Ionisation energy, band gap and electron affinity for a set of films that contain sulfur

This entry collects calculated values of the ionisation energy, band gap and electron affinity for 8 films that contain sulfur. All calculations were carried out in CP2K at the PBE level. The calculations start from structures that had already been relaxed at the PBEsol level.

\begin{tabular}{lrrrrr}
\hline
crystal & crystal structure & film & ionisation energy (eV) & band gap (eV) & electron affinity (eV) \\
\hline
HfSnS4(110) & Imma & 10.2 Å & 6.3 & 1.119 & 5.20 \\
YNbSN2(11-20) & P-6m2 & 7.3 Å & 5.5 & 0.734 & 4.81 \\
GaBSO2(010) & Ima2 & 9.0 Å & 6.2 & 1.099 & 5.15 \\
Zr5Si5S4O16(001) & – & 13 Å, S at the surface & 5.9 & 1.352 & 4.54 \\
Ag3PS4(100) & Pmn2\_1 & 3.8 Å & 5.3 & 1.805 & 3.48 \\
KInS2(110) & I-42d & 7.6 Å & 5.0 & 2.132 & 2.87 \\
Mg2SnS3(010) & Immm & 5.5 Å & 5.1 & 2.149 & 2.94 \\
SnS2(001) & Fd-3m & 10.4 Å & 6.0 & 0.893 & 5.14 \\
\hline
\end{tabular}

Among the crystals listed, Mg2SnS3(010) has the largest band gap, at 2.149 eV, and YNbSN2(11-20) the smallest, at 0.734 eV. A tendency can be seen for the electron affinity to be smaller in those crystals whose band gap is larger. One departure from this pattern concerns HfSnS4(110) and YNbSN2(11-20). The band gap of HfSnS4(110) is larger (1.119 eV against 0.734 eV), while its electron affinity is larger (5.20 eV against 4.81 eV).